Ionisation energy and band gap across a set of films that contain lithium

Each row of the table is one of 15 films that contain lithium, and the columns give the ionisation energy and band gap. These numbers were not measured but calculated, with LAK in VASP 6.6.1. These calculations did not relax the structures themselves. The structures had already been relaxed with PBEsol.

```
crystal            crystal structure    film  ionisation energy (eV)  band gap (eV)
Li4NF(001)                    I4_1/a   9.8 Å                     2.6           0.94
Li4PCl(11-20)                   R-3m  10.5 Å                     4.3           1.64
LiH(110)                   rock salt  14.1 Å                     4.7           3.82
LiCoO2(11-20)                   R-3m   8.4 Å                     4.9           0.52
Li3ICl2(100)                  I4/mmm   7.8 Å                     5.4           3.71
LiInTe2(11-20)                  P3m1   9.0 Å                     5.8           1.66
LiGaO2(100)                   Pna2_1  13.5 Å                     6.0           2.57
LiI(110)                   rock salt   8.4 Å                     6.1           4.26
LiCuO2(100)                     C2/m  12.5 Å                     6.4           0.74
LiBeBO3(010)                     P-1  11.9 Å                     6.5           5.21
LiNbO3(001)                     C2/c  19.6 Å                     6.6           3.02
LiAg2BrCl2(11-20)               P3m1   3.8 Å                     6.6           3.16
LiAlO2(001)                 P4_12_12   6.3 Å                     6.7           4.41
LiCl(001)                  rock salt  10.2 Å                     7.6           6.79
Li2ZrF6(10-10)                 P-31m   8.6 Å                     9.4           7.56
```

- The crystal with the largest band gap is Li2ZrF6(10-10) (7.56 eV), and the one with the smallest band gap is LiCoO2(11-20) (0.52 eV).
- In this table, a higher ionisation energy mostly comes with a larger band gap. We should read this as a tendency, since not every pair of crystals follows it.
- We can see an exception when we compare LiCuO2(100) with LiH(110). LiCuO2(100) has the higher ionisation energy (6.4 eV against 4.7 eV), and yet its band gap of 0.74 eV is smaller than the 3.82 eV of LiH(110).
- LiCuO2(100) and LiBeBO3(010) have nearly the same ionisation energy, 6.4 eV and 6.5 eV, but their band gap differs clearly: 0.74 eV against 5.21 eV.